Calculations with CHGNet 0.3.0, performed in the chgnet package, provide the density and mean nearest-neighbour distance of the 8 crystals of space group P2 gathered in the following table. The mean atomic mass listed in the table follows from the formula alone and was not computed.

| crystal | density (g/cm³) | mean nearest-neighbour distance (Å) | mean atomic mass (u) |
|---|---|---|---|
| NbAl4Mo | 5.2 | 2.649 | 49.46 |
| Hf2TiTaO8 | 7.3 | 2.013 | 59.48 |
| MgHgW2O8 | 7.8 | 1.937 | 60.05 |
| MgCdW2O8 | 7.0 | 1.934 | 52.70 |
| ZnCdW2O8 | 7.5 | 1.933 | 56.12 |
| HfTiV2O8 | 5.1 | 1.922 | 38.02 |
| MgZnW2O8 | 7.0 | 1.919 | 48.78 |
| Hf2SiSnO8 | 7.8 | 1.917 | 52.65 |

On the whole, the density is higher where the mean atomic mass is higher, although the trend is not strict. Among the departures from this tendency is Hf2TiTaO8. Its mean atomic mass of 59.48 u exceeds the 52.65 u of Hf2SiSnO8, whereas its density (7.3 g/cm³) is lower than the 7.8 g/cm³ found for Hf2SiSnO8.

The lower density of Hf2TiTaO8 follows from the space its atoms occupy. Its volume per atom is 13.5 Å³, compared with 11.2 Å³ for Hf2SiSnO8, and this outweighs the heavier atoms, because density is mean atomic mass over volume per atom. The mean density is 7.3 g/cm³ among the 4 crystals that contain tungsten and 6.3 g/cm³ among the remaining ones.